Using GPAW at the SCAN level, we have calculated the densities of states near the Fermi level of 13 crystals that contain silicon. The results are collected in the table below. The geometries used here were obtained from earlier relaxations with PBEsol. The mean atomic mass is not a calculated quantity but follows directly from the chemical formula.

| crystal | mean atomic mass (u) | DOS within 0.2 eV of the Fermi level (states/eV per atom) |
|---|---|---|
| Si2GeC (P-4m2) | 35.20 | 0.057 |
| Si2Ge5C (P3m1) | 53.92 | 0.070 |
| SiC (NiAs type) | 20.05 | 0.092 |
| TiSiGeC (P3m1) | 40.15 | 0.108 |
| RuSi (CsCl type) | 64.58 | 0.113 |
| PtIrSi2 (P2_1/m) | 110.87 | 0.120 |
| CoNi2Si6 (Immm) | 38.31 | 0.130 |
| PtIr3Si3Ge (Pm) | 116.08 | 0.234 |
| TaSi2 (I4/mmm) | 79.04 | 0.264 |
| ScIrSi3 (I4mm) | 64.29 | 0.278 |
| TiSi2 (Fddd) | 34.68 | 0.345 |
| TiMoSi3Ge (C2) | 50.12 | 0.371 |
| CoSi (NiAs type) | 43.51 | 0.475 |

The density of states near the Fermi level is highest for CoSi, at 0.475 states/eV per atom, and lowest for Si2GeC, at 0.057 states/eV per atom. For the crystals listed, knowledge of the density of states near the Fermi level gives little indication of the mean atomic mass. The mean density of states near the Fermi level is 0.082 states/eV per atom for the 4 crystals that contain carbon and 0.259 states/eV per atom for all others.